Computed net spin moments per atom of crystals that contain iron

We calculated net spin moments per atom for 9 crystals that contain iron. The method was r2SCAN and the program was VASP. The results are collected in the table below. The crystal structures were relaxed beforehand with PBEsol, a different method from the one used for these values. Keep in mind that the mean atomic mass is fixed by the formula. It is not an outcome of the calculations.

\begin{tabular}{lrr}
\hline
crystal & mean atomic mass (u) & net moment per atom (μB) \\
\hline
Fe7Pt (Cmmm) & 73.2 & 2.37 \\
Mn2FeNi (P4/mmm) & 56.1 & 1.99 \\
MnFeCoNi5 (Pmmm) & 57.9 & 1.41 \\
FeCo2Pd3 (Pmm2) & 82.2 & 1.34 \\
Zn2FeW (P4/mmm) & 92.6 & 0.71 \\
SrLiFeO3 (P2/m) & 33.1 & 0.50 \\
FeCu2GeS4 (I-42m) & 48.0 & 0.50 \\
Sr2VFeO6 (P4/mmm) & 37.8 & 0.39 \\
AlFe2W (Heusler) & 80.6 & 0.23 \\
\hline
\end{tabular}

We find no clear trend connecting net spin moment per atom and mean atomic mass for these crystals. Fe7Pt has the largest net spin moment per atom in the table, 2.37 μB. At the other end, AlFe2W has the smallest net spin moment per atom, 0.23 μB.